### Volume per atom and density for a set of crystals of two elements

This section reports the volume per atom and density of 19 crystals of two elements. The values were computed at the PET-OMAD-S level using UPET 0.3.1.

```
crystal,structure,volume per atom (Å³),density (g/cm³)
TiW2,Fmmm,15.68,14.7
WC,P6_3mc,12.57,12.9
VNi2,Immm,10.98,8.5
YRh,CsCl type,19.30,8.2
HgSe,zinc blende,28.84,8.0
TaSi2,fluorite,17.88,7.3
SbTe,rock salt,30.10,6.9
LiCu5,P6/mmm,13.29,6.8
Zr2C,R-3m,16.91,6.4
Ti3In,Cu3Au type,17.39,6.2
Ga2O3,P6_3/mmc,10.28,6.1
AlSb,rock salt,23.03,5.4
VB2,P6/mmm,7.66,5.2
GeB,Iba2,13.30,5.2
TiSi2,P6_222,13.79,4.2
Si5Sn3,P3m1,24.79,4.2
Al3Cu,C2/m,14.71,4.1
AlAs,R-3m,23.80,3.6
CaF2,Pnma,12.19,3.5
```

Knowing the density of a crystal in this table says little about its volume per atom. The density of a crystal is its mean atomic mass divided by its volume per atom. With the mass in u and the volume in Å³, multiplying this quotient by 1.6605 gives the density in g/cm³.

With densities of 6.9 g/cm³ and 6.8 g/cm³, SbTe and LiCu5 are close in density. In volume per atom they are far apart, at 30.10 Å³ and 13.29 Å³. The volume per atom ranges from 7.66 Å³ for VB2 to 30.10 Å³ for SbTe.